**Table of work function, density of states near the Fermi level and net spin moment per atom for films that contain cobalt**

The table below lists work function, density of states near the Fermi level and net spin moment per atom for 7 films that contain cobalt. All values were calculated at the BLYP level with SIESTA. The crystal structures had been relaxed with PBE before these calculations.

| crystal | crystal structure | film | work function (eV) | DOS within 0.2 eV of the Fermi level (states/eV per atom) | net moment per atom (μB) |
|---|---|---|---|---|---|
| ScHfCo2(110) | Heusler | 8.9 Å | 3.1 | 0.71 | 0.0 |
| Fe2CoPd(110) | P4/mmm | 7.8 Å | 4.0 | 0.89 | 2.0 |
| Fe4Co(110) | I4/m | 9.0 Å | 3.3 | 0.77 | 2.5 |
| FeCo2Ni2Mo(001) | – | 12 Å, Mo at the surface | 4.3 | 1.19 | 1.0 |
| FeCoNi(001) | – | 12 Å, Fe at the surface | 4.4 | 0.91 | 1.7 |
| Co3Ir2(001) | Immm | 6.5 Å | 4.0 | 1.65 | 1.3 |
| CrCo2Si(110) | Heusler | 6.0 Å | 4.1 | 1.12 | 0.6 |

The largest net spin moment per atom in the table belongs to Fe4Co(110) (2.5 μB), the smallest to ScHfCo2(110) (0.0 μB). The density of states near the Fermi level and the net spin moment per atom show no consistent trend with respect to each other here. Splitting the table by whether the crystals contain iron gives mean net spin moments per atom of 1.8 μB for those 4 crystals and 0.6 μB for the others.